For 8 crystals of space group P-6m2 that contain selenium, the band gaps were computed with G0W0@PBEsol. The program used was VASP 6.6.1. The table summarises the results. It should be mentioned that the crystal structures were taken from an earlier relaxation with PBE+D3(BJ). The mean atomic mass is included for comparison. It is fixed by the formula and is not a computed result.

```
crystal   mean atomic mass (u)  band gap (eV)
WTeSe                    130.1          0.971
Al2SeS                    41.2          2.152
WSeS                      98.3          1.180
WMoSe4                    99.3          1.152
MoTeSe                   100.8          0.852
GaSe                      74.3          1.573
GaInSe2                   85.6          1.161
WMoSe2S2                  83.6          1.039
```

- Of the crystals in the table, Al2SeS has the largest band gap, 2.152 eV, and MoTeSe has the smallest, 0.852 eV.
- There is a general tendency for the band gap to be smaller where the mean atomic mass is higher.
- Not every crystal fits this picture. For WSeS the mean atomic mass is 98.3 u, which is higher than the 83.6 u of WMoSe2S2, but for WMoSe2S2 the band gap is 1.039 eV, and that of WSeS, 1.180 eV, is larger.
- The 3 crystals that contain molybdenum have a mean band gap of 1.014 eV, while the others have a mean of 1.407 eV.